**Calculated values of effective hole mass and minimum direct gap, crystals of space group P6_3/mmc**

This table collects calculated effective hole mass and minimum direct gap for 6 crystals of space group P6_3/mmc. The calculations used HSE06 and were carried out in VASP. The mean atomic mass is not a calculated result but follows directly from the formula.

| crystal | hole mass (mₑ) | minimum direct gap (eV) | mean atomic mass (u) |
|---|---|---|---|
| LiTaO2 | 0.625 | 2.7 | 55.0 |
| MgWN2 | 0.359 | 2.5 | 59.0 |
| NaTaO2 | 0.629 | 2.4 | 59.0 |
| ScInS2 | 0.292 | 2.2 | 56.0 |
| Si | 0.263 | 1.7 | 28.1 |
| NaBeBi | 0.191 | 1.3 | 80.3 |

In general, a larger effective hole mass goes with a larger minimum direct gap in this table. Compare NaTaO2 and LiTaO2: the effective hole mass is 0.629 mₑ for NaTaO2 and 0.625 mₑ for LiTaO2, so NaTaO2 has the larger effective hole mass. Its minimum direct gap is nevertheless smaller, at 2.4 eV against 2.7 eV.